**Change in volume per atom and distance to the site's neighbours in tellurium-doped crystals**

This table gives change in volume per atom and distance to the site's neighbours for 11 tellurium-doped crystals, all values calculated with PBEsol in the unnamed code.

| crystal | crystal structure | defect | change in volume (%) | mean distance to neighbours (Å) |
|---|---|---|---|---|
| GaSb | zinc blende | Te-doped, cell of 32 atoms | 3.23 | 2.9880 |
| Ga2PN | P3m1 | Te-doped, cell of 36 atoms | 2.98 | 2.5426 |
| In3AgP2Se2 | P-4m2 | Te-doped, cell of 32 atoms | 2.88 | 2.8588 |
| ZnGeAs2 | I-42d | Te-doped, cell of 32 atoms | 2.64 | 2.6663 |
| Mg2ZnCd2S5 | Imm2 | Te-doped, cell of 30 atoms | 2.46 | 2.7262 |
| MgSnAs2 | R3m | Te-doped, cell of 28 atoms | 2.29 | 2.7798 |
| Cd4Hg2SeS5 | Cm | Te-doped, cell of 36 atoms | 1.80 | 2.7578 |
| Ge3N4 | P6_3/m | Te-doped, cell of 28 atoms | 1.18 | 2.1042 |
| In2SbAs | P3m1 | Te-doped, cell of 36 atoms | 0.77 | 2.9052 |
| AlP | NiAs type | Te-doped, −0.5% biaxial strain in the (0001) plane, cell of 72 atoms | 0.75 | 2.7200 |
| TlAg2I3 | Cmcm | Te-doped, cell of 24 atoms | -1.10 | 2.6779 |

Change in volume per atom and distance to the site's neighbours are not clearly related in these crystals. The largest distance to the site's neighbours, 2.9880 Å, belongs to Te-doped GaSb, the smallest, 2.1042 Å, to Te-doped Ge3N4.